Calculated formation energy and maximum zone-centre phonon frequency without LO shift for crystals of four elements

The table lists formation energy and maximum zone-centre phonon frequency without LO shift for 13 crystals of four elements. All values were calculated with PET-MAD-S 1.6 in UPET 0.3.1.

```
crystal      structure  formation energy (eV/atom)  max. phonon at Γ, no LO shift (cm⁻¹)
HfZnCu2Se4       I-42m                       -0.74                                 235.6
CaZnBiF         P4/nmm                       -1.77                                 255.4
Ti4PdPt3Ge4      P-43m                       -0.88                                 284.1
LiGaPdCl6        P-31c                       -1.13                                 292.6
Zn3BiAs2P        P-6m2                        0.11                                 334.2
Zn2HgSn3P6       P-4m2                       -0.18                                 348.4
MgScS2I          I-4m2                       -1.60                                 359.9
GaBiTeS2          Imm2                       -0.39                                 373.1
Ti3MoSi3Ge          Pm                       -0.41                                 444.7
Na3ScBr4F2      I4/mmm                       -2.36                                 544.3
Al2InP2N          P3m1                       -0.39                                 553.2
HfNbMo2N4         P2/m                       -0.96                                 557.8
Al3B3PN5            Cm                       -0.85                                1226.5
```

1226.5 cm⁻¹ for Al3B3PN5 is the highest maximum zone-centre phonon frequency without LO shift listed. The lowest is 235.6 cm⁻¹, for HfZnCu2Se4. Here the maximum zone-centre phonon frequency without LO shift varies without a clear connection to the formation energy. Averaged over the 3 crystals that contain nitrogen, the maximum zone-centre phonon frequency without LO shift comes to 779.2 cm⁻¹. Over the others it comes to 347.2 cm⁻¹.